Minimum direct gaps of crystals that contain oxygen

We start from a table of 14 crystals that contain oxygen. The columns give the minimum direct gaps, which were obtained from revPBE+D3(BJ) calculations run in CP2K. Keep in mind that the geometries come from an earlier relaxation with PBE. The mean atomic mass listed here follows from the formula and does not depend on the calculations.

```
crystal	mean atomic mass (u)	minimum direct gap (eV)
Ba2PbO4 (I4/mmm)	78	1.4
SrHgTeO (Cmcm)	108	0.2
Cu2PbO2 (C2/c)	73	0.7
Rb2PbO3 (Cmc2_1)	71	1.5
AlGaO3 (R-3)	29	3.9
La2SO6 (C2/c)	45	5.5
Ga3InO6 (Cm)	42	1.4
Sb2AsPO10 (C2)	36	2.0
Mg5ZnO6 (C2/m)	24	3.5
SnSiO4 (I4_1/amd)	35	1.8
LaGaO3 (R-3c)	51	3.5
Zn3CdO4 (Pm)	47	0.4
Mg7ZnO8 (P2/m)	23	3.7
MgZnIn4O8 (F-43m)	48	1.5
```

If we sort by minimum direct gap, La2SO6 comes out on top with 5.5 eV and SrHgTeO ends up last with 0.2 eV. Comparing the columns, crystals with a higher mean atomic mass mostly have a smaller minimum direct gap. Compare LaGaO3 and Ga3InO6. LaGaO3 has the higher mean atomic mass, 51 u against 42 u. But its minimum direct gap, 3.5 eV, is larger than the 1.4 eV of Ga3InO6.